Computed density and lattice parameter a of crystals of space group P3m1 that contain sulfur

Let's look at 10 crystals of space group P3m1 that contain sulfur. We use CP2K 2026.2 with optB88-vdW to calculate their density and lattice parameter a, and the table sums them up. One column is not a calculated result: the mean atomic mass, which we read off the formula.

```
crystal    density (g/cm³)  mean atomic mass (u)  a (Å)
WMoTe2S2             7.483                  99.9   3.40
Mo3Se5S              6.328                  79.4   3.35
BaZrS3               4.157                  64.9   4.53
In4TeSeS2            4.937                  91.2   4.11
HfSnSe2S2            5.779                  86.5   3.76
BaTiS3               3.868                  56.3   4.38
Pt3Se5S              8.751                 112.5   3.76
HfWTe3S              7.991                 129.5   3.67
Zr2WSnS8             4.743                  61.8   3.59
BaHfS3               5.356                  82.4   4.49
```

If we compare any two crystals, the one with the higher density most often has the higher mean atomic mass as well. Mo3Se5S breaks this: its density is 6.328 g/cm³ against 4.937 g/cm³ for In4TeSeS2, so it has the higher density, yet its mean atomic mass of 79.4 u is lower than the 91.2 u of In4TeSeS2. Why is In4TeSeS2 less dense than Mo3Se5S when its atoms are heavier? It comes down to room. The volume per atom of In4TeSeS2 is 30.7 Å³, while that of Mo3Se5S is 20.8 Å³, and density is mass over volume per atom. Pt3Se5S has the highest density in the table, 8.751 g/cm³, and BaTiS3 has the lowest, 3.868 g/cm³.